**The energy above the bulk and layer spacing of sheets that contain sulfur**

This table collects the energy above the bulk and layer spacing of 9 sheets that contain sulfur. Each value was calculated in MACE with MACE-MPA-0+D3(BJ).

| crystal | form | energy above the bulk (J/m²) | layer spacing (Å) |
|---|---|---|---|
| Sb2Te2S | 2 layers | 0.53 | 9.4348 |
| Bi2Se2S | 2 layers | 0.37 | 9.4108 |
| GaIn2Se2S | 2 layers | 0.28 | 8.3453 |
| Al2SeS | 3 layers | 0.18 | 8.1875 |
| GaS | 3 layers | 0.33 | 7.9266 |
| Mo4Te2SeS5 | 2 layers | 0.52 | 6.5938 |
| TiZnAs2S8 | 2 layers | 0.35 | 5.9514 |
| ZrS2 | 4 layers | 0.42 | 5.7876 |
| SnS2 | 5 layers | 0.38 | 5.7165 |

The energy above the bulk ranges from 0.18 J/m² for Al2SeS to 0.53 J/m² for Sb2Te2S. Here the layer spacing varies without clear regard to the energy above the bulk. Sb2Te2S and Mo4Te2SeS5 have nearly the same energy above the bulk, 0.53 J/m² and 0.52 J/m², but clearly different values of layer spacing, 9.4348 Å and 6.5938 Å.